# How gallium interstitials compare in density of states near the Fermi level, maximum shift of a host atom and defect formation energy

For 9 gallium interstitials, we calculate the density of states near the Fermi level, maximum shift of a host atom and defect formation energy with PBEsol, running the calculations in VASP 6.6.1, and collect the results in the table below.

```
crystal    crystal structure                             defect  DOS within 0.4 eV of the Fermi level (states/eV per atom)  max. shift of a host atom (Å)  defect formation energy (eV)
GaInBAs3                P3m1  Ga interstitial, cell of 25 atoms                                                       0.19                           3.01                         1.171
GaInSbN                  R3m  Ga interstitial, cell of 29 atoms                                                       0.28                           1.93                         1.402
Ga2InBiP2               P3m1  Ga interstitial, cell of 25 atoms                                                       0.17                           1.91                         1.389
GaBAsP                  P3m1  Ga interstitial, cell of 37 atoms                                                       0.13                           1.45                         1.989
GaInTe2                 R-3m  Ga interstitial, cell of 29 atoms                                                       0.41                           1.13                         1.187
Sc6AlGaC2             P4/mmm  Ga interstitial, cell of 31 atoms                                                       0.35                           1.09                         1.417
MgSc2Ga2              P4/mbm  Ga interstitial, cell of 31 atoms                                                       0.63                           0.68                         0.485
GaInAsN                 P3m1  Ga interstitial, cell of 37 atoms                                                       0.08                           0.15                         2.026
Ga3Sb2P                 P3m1  Ga interstitial, cell of 25 atoms                                                       0.14                           0.14                         1.586
```

Where the density of states near the Fermi level is higher, the defect formation energy tends to be lower. The trend does not hold for the Ga interstitial in Sc6AlGaC2 and the Ga interstitial in GaInBAs3. The density of states near the Fermi level of the Ga interstitial in Sc6AlGaC2 (0.35 states/eV per atom) exceeds that of the Ga interstitial in GaInBAs3 (0.19 states/eV per atom), while the defect formation energy of the Ga interstitial in Sc6AlGaC2 (1.417 eV) is higher than the 1.171 eV of the Ga interstitial in GaInBAs3.